# Table of band gap and effective electron mass for crystals that contain oxygen

The band gap and effective electron mass of 9 crystals that contain oxygen are listed below. They were computed with VASP, using TPSS. The geometry of each crystal was relaxed beforehand, using r2SCAN. Unlike the other columns, the mean atomic mass comes from the formula alone.

\begin{tabular}{lrrr}
\hline
crystal & mean atomic mass (u) & band gap (eV) & electron mass (mₑ) \\
\hline
Hf2NbVO8 (I-4) & 52.40 & 0.46 & 1.471 \\
VBO3 (R-3c) & 21.95 & 0.71 & 3.621 \\
BaNaTiBiO6 (F-43m) & 51.32 & 0.97 & 0.352 \\
HfCd4SnO8 (P2/m) & 62.49 & 1.05 & 0.188 \\
BaSrTiPbO6 (Pmm2) & 57.60 & 1.47 & 0.520 \\
LaAlO3 (cubic perovskite) & 42.78 & 3.48 & 0.500 \\
LaYAl2O6 (Pmma) & 37.78 & 4.00 & 0.691 \\
ScAlO3 (C2/c) & 23.99 & 4.14 & 2.199 \\
HfSiO4 (Fmmm) & 45.10 & 4.59 & 0.786 \\
\hline
\end{tabular}

The effective electron mass of VBO3 is 3.621 mₑ, the largest in the table. The effective electron mass of HfCd4SnO8 is 0.188 mₑ, the smallest. Most crystals with a larger effective electron mass have a lower mean atomic mass. The rule is not strict. Hf2NbVO8 does not fit the pattern when set beside LaAlO3. Its effective electron mass is larger (1.471 mₑ against 0.500 mₑ). Its mean atomic mass is higher (52.40 u against 42.78 u).